Electron affinity, band gap and ionisation energy of films with (111) faces that contain fluorine

For 11 films with (111) faces that contain fluorine, electron affinity, band gap and ionisation energy were calculated with HSE06@PBE in GPAW 26.7.0 and are tabulated below. All crystal structures had been relaxed with PBE prior to these calculations.

```
crystal        crystal structure                              film  electron affinity (eV)  band gap (eV)  ionisation energy (eV)
Si4F(111)                      –  13 Å, H-capped, F at the surface                   5.445           1.50                     6.9
Cd3H2F4(111)                   –            10 Å, H at the surface                   3.128           3.28                     6.4
Cd3Cl2F4(111)                  –           10 Å, Cl at the surface                   5.029           4.14                     9.2
CdF2(111)               fluorite                             9.5 Å                   4.850           5.12                    10.0
Ca2BrF3(111)                   –           13 Å, Br at the surface                   2.931           5.41                     8.3
Ca2HF3(111)                    –            13 Å, H at the surface                   1.131           5.67                     6.8
PbF2(111)               fluorite                             6.9 Å                   1.960           5.81                     7.8
Ca2ClF3(111)                   –           13 Å, Cl at the surface                   2.783           6.82                     9.6
BaF2(111)               fluorite                            10.8 Å                   0.959           8.04                     9.0
SrF2(111)               fluorite                             6.8 Å                   1.205           8.25                     9.5
CaF2(111)               fluorite                             6.4 Å                   1.264           8.55                     9.8
```

The electron affinity ranges from 0.959 eV for BaF2(111) to 5.445 eV for Si4F(111). Crystals with a larger band gap mostly have a smaller electron affinity. An exception is Ca2ClF3(111): its band gap is larger than that of Ca2HF3(111) (6.82 eV against 5.67 eV), yet its electron affinity is larger (2.783 eV against 1.131 eV).